Computed change in volume per atom and density of states near the Fermi level of point defects in crystals that contain nitrogen

This table covers 11 point defects in crystals that contain nitrogen. The change in volume per atom and density of states near the Fermi level shown for each were calculated with r2SCAN+rVV10, with the unnamed plane-wave code as the code.

```
crystal     crystal structure                      defect  change in volume (%)  DOS within 0.4 eV of the Fermi level (states/eV per atom)
WN                    WC type  Se-doped, cell of 36 atoms                  3.92                                                        0.5
NbMoN2                  P-6m2  Ti-doped, cell of 36 atoms                 −0.44                                                        0.4
MoN                    P6_3mc   V-doped, cell of 32 atoms                 −0.80                                                        0.4
WMoN2                    P3m1   O-doped, cell of 32 atoms                  0.29                                                        0.4
Hf2Ti5N7                 C2/m                     14.3% C                  0.93                                                        0.4
W2N3                 P6_3/mmc   S-doped, cell of 40 atoms                  3.02                                                        0.3
ZrN                 rock salt   C-doped, cell of 32 atoms                  0.51                                                        0.3
ZrHf2Ta3N6               P3m1   S-doped, cell of 48 atoms                  2.00                                                        0.3
NbN                 NiAs type  Ga-doped, cell of 48 atoms                 −0.03                                                        0.2
Al5GaAs3N3               P3m1                       5% Hg                  1.36                                                        0.1
Al4B4AsN7                  Pm                     14.3% C                  1.05                                                        0.0
```

The density of states near the Fermi level does not follow the change in volume per atom in any obvious way here. The 3 crystals that contain molybdenum have a mean change in volume per atom of −0.32 %, compared with 1.59 % for the others. Of all the crystals listed, Se-doped WN has the largest change in volume per atom at 3.92 %, while V-doped MoN has the smallest at −0.80 %.